**Calculated Debye temperature, Poisson's ratio and shear modulus of crystals that contain iodine**

For 13 crystals that contain iodine, the table shows the Debye temperature, Poisson's ratio and shear modulus. These were obtained from PBEsol calculations in GPAW.

```
crystal                    elastic Debye temperature (K)  Poisson's ratio  shear modulus (GPa)
TaCu3As2I2 (Cmm2)                                    195           0.2454                19.44
RbGeI3 (cubic perovskite)                            158           0.2661                11.92
Cs2ZrI6 (Fm-3m)                                      106           0.2737                 6.02
MgAlSe2I (P2/m)                                      227           0.2817                17.37
KI (rock salt)                                       131           0.2847                 6.16
CsPbI3 (cubic perovskite)                            113           0.3102                 7.57
MgScSe2I (P2/m)                                      195           0.3105                13.48
InTlI2 (P4/mmm)                                      121           0.3221                 9.55
Ag2PbAsI (P3m1)                                      149           0.3486                13.68
SrI2 (fluorite)                                      129           0.3528                 8.13
AgI (rock salt)                                      155           0.3654                13.90
CuAuI2 (R3m)                                         124           0.4019                 9.37
AgAuI2 (R3m)                                         103           0.4198                 6.66
```

The Debye temperature is highest for MgAlSe2I, with 227 K. It is lowest for AgAuI2, with 103 K. As a tendency, the Debye temperature is higher in crystals whose shear modulus is higher. This does not hold for every pair. Compare InTlI2 with KI. The shear modulus is higher for InTlI2 (9.55 GPa) than for KI (6.16 GPa). Still, the Debye temperature of InTlI2 is lower, at 121 K against 131 K. Ag2PbAsI is another exception. Its shear modulus is higher than that of RbGeI3, at 13.68 GPa against 11.92 GPa. Yet its Debye temperature is lower, at 149 K against 158 K.